The table lists the formation energy, volume per atom and band gap of 15 crystals of space group C2, calculated with PBEsol in VASP. Unlike the other columns, the mean atomic mass was fixed by the formula alone.

| crystal | formation energy (eV/atom) | volume per atom (Å³) | band gap (eV) | mean atomic mass (u) |
|---|---|---|---|---|
| Mg2CdHg3Te6 | -0.400 | 34.117 | 0.349 | 127.37 |
| Zr2Se3S | -1.009 | 30.761 | 1.392 | 75.24 |
| Sn4Pb6Te6Se3S | -0.386 | 30.246 | 0.000 | 137.63 |
| SbAs | 0.049 | 25.954 | 0.000 | 98.34 |
| Si2Se3S | -0.466 | 24.527 | 2.307 | 54.19 |
| Al2Ga3InP6 | -0.416 | 21.030 | 1.456 | 46.98 |
| Zr2Ti2Pt3Si5 | -0.624 | 15.715 | 0.000 | 83.65 |
| TaNbAl6 | -0.377 | 15.623 | 0.000 | 54.47 |
| AuBiP2O7 | -1.685 | 14.063 | 3.196 | 52.72 |
| Nb2Ag2N3F3 | -1.259 | 12.688 | 1.149 | 50.06 |
| YTiTa2O8 | -3.075 | 11.243 | 0.000 | 52.22 |
| HfTaN2 | -1.544 | 10.903 | 0.000 | 96.86 |
| SnCO4 | -1.150 | 10.809 | 1.256 | 32.45 |
| GaAlN2 | -0.886 | 10.526 | 2.182 | 31.18 |
| ZrHfTi4N6 | -1.921 | 10.138 | 0.000 | 45.44 |

Where the volume per atom was larger, the mean atomic mass was usually higher too. Al2Ga3InP6 and HfTaN2 went against this. Al2Ga3InP6 had the larger volume per atom, 21.030 Å³ against 10.903 Å³, but its mean atomic mass, 46.98 u, was lower than the 96.86 u of HfTaN2. The mean volume per atom was 28.511 Å³ for the 3 crystals that contain selenium, against 16.067 Å³ for the rest. For volume per atom, the extremes were Mg2CdHg3Te6 at 34.117 Å³ and ZrHfTi4N6 at 10.138 Å³. A close match in volume per atom between HfTaN2 and SnCO4, 10.903 Å³ and 10.809 Å³, did not carry over to the mean atomic mass, which was 96.86 u and 32.45 u.

Calculated with PBEsol, band gaps are usually somewhat smaller than in measurements.